Films with (11-20) faces: ionisation energy and electron affinity

Below are the ionisation energy and electron affinity for 12 films with (11-20) faces. All values were calculated with HSE06@PBE using GPAW. The crystal structures were relaxed beforehand with LDA, a different method from the one used for these values.

```
crystal          crystal structure    film  ionisation energy (eV)  electron affinity (eV)
GaAlP2(11-20)                 P3m1   5.7 Å                   6.176                     4.3
MgHgSe2(11-20)                P3m1   6.4 Å                   6.265                     3.7
GaP(11-20)                wurtzite   7.6 Å                   5.962                     3.5
MgCdS2(11-20)                 P3m1   8.1 Å                   7.011                     3.4
CsICl2(11-20)                 R-3m  15.0 Å                   6.391                     3.2
LiZnSb(11-20)               P6_3mc   4.3 Å                   4.497                     3.1
MgCdTe2(11-20)                P3m1   4.5 Å                   6.240                     2.9
LiGaO2(11-20)                 R-3m   8.7 Å                   7.211                     2.8
BaCa2Sb2(11-20)              P-3m1  10.2 Å                   4.072                     2.2
HfSiC2(11-20)                 P3m1   6.7 Å                   4.150                     2.2
CaHfO2F2(11-20)                R3m   5.5 Å                   8.225                     2.1
SrHfN2(11-20)                 R-3m   8.2 Å                   3.248                     1.8
```

For these crystals, the ionisation energy does not follow the electron affinity in any clear way. For the 3 crystals that contain hafnium, the electron affinity averages 2.0 eV. The other crystals average 3.2 eV. The electron affinity ranges from 1.8 eV for SrHfN2(11-20) to 4.3 eV for GaAlP2(11-20).